Table of layer spacing, mean nearest-neighbour distance and energy above the bulk for sheets that contain gallium

This table contains 9 sheets that contain gallium together with their layer spacing, mean nearest-neighbour distance and energy above the bulk, each calculated with PET-OMat-S+D3(BJ) as implemented in UPET.

| crystal | form | layer spacing (Å) | mean nearest-neighbour distance (Å) | energy above the bulk (J/m²) |
|---|---|---|---|---|
| Li3AlGa2S6 | 3 layers | 5.00 | 2.324 | 0.4 |
| GaTeCl | 2 layers | 7.19 | 2.351 | 0.3 |
| GaS | 2 layers | 7.69 | 2.345 | 0.3 |
| Ga4TeSe2S | 2 layers | 7.83 | 2.455 | 0.3 |
| GaInS2 | 2 layers | 7.87 | 2.446 | 0.3 |
| Ga2TeSe | 3 layers | 8.06 | 2.516 | 0.3 |
| GaIn5Se4S2 | 2 layers | 8.20 | 2.553 | 0.3 |
| GaIn5Se5S | 2 layers | 8.25 | 2.584 | 0.3 |
| GaIn3Te2Se2 | 2 layers | 8.55 | 2.657 | 0.3 |

In general, the mean nearest-neighbour distance is larger where the layer spacing is larger. One deviation concerns GaS and GaTeCl: with 7.69 Å against 7.19 Å, GaS has the larger layer spacing, yet its mean nearest-neighbour distance, 2.345 Å, is smaller than the 2.351 Å of GaTeCl. Of the crystals in the table, GaIn3Te2Se2 has the largest layer spacing (8.55 Å) and Li3AlGa2S6 the smallest layer spacing (5.00 Å). The mean layer spacing is 8.18 Å over the 5 entries that contain selenium and 6.94 Å over all other entries.